## Calculated electronic permittivity and density for crystals that contain sulfur

The table lists the electronic permittivity and density of 16 crystals that contain sulfur, calculated with r2SCAN+D4 in the unnamed plane-wave code.

| crystal | structure | electronic relative permittivity | density (g/cm³) |
|---|---|---|---|
| Ga2SiS | I-42d | 10.18 | 3.899 |
| LiAlS2 | P6_3/mmc | 4.55 | 2.112 |
| ZnS | zinc blende | 5.43 | 4.179 |
| Mg6SeS5 | P-62m | 5.08 | 2.968 |
| ZnS | wurtzite | 5.38 | 4.178 |
| AlAgS2 | P6_3/mmc | 6.41 | 4.260 |
| Al2SeS | P-6m2 | 5.57 | 2.913 |
| SiS2 | C222_1 | 4.91 | 2.173 |
| CdS | zinc blende | 5.49 | 4.779 |
| Mg6Se5S | P-62m | 5.66 | 3.995 |
| GaS | Pnnm | 6.47 | 3.822 |
| MgS | NiAs type | 4.94 | 2.676 |
| SiS2 | Ibam | 3.87 | 2.074 |
| K3SI | R3 | 2.71 | 2.154 |
| Zn4SeS3 | P3m1 | 5.64 | 4.506 |
| Al2TeS2 | I4_1md | 5.17 | 3.232 |

The density ranges from 2.074 g/cm³ for SiS2 (Ibam) to 4.779 g/cm³ for CdS. Crystals with a higher density mostly have a higher electronic permittivity as well.

Compare CdS with Ga2SiS: the density is 4.779 g/cm³ against 3.899 g/cm³, while the electronic permittivity is 5.49 against 10.18, so CdS has the lower electronic permittivity despite the higher density. For the rest of the table the mean density is 3.158 g/cm³, compared with 4.288 g/cm³ for the 3 crystals that contain zinc.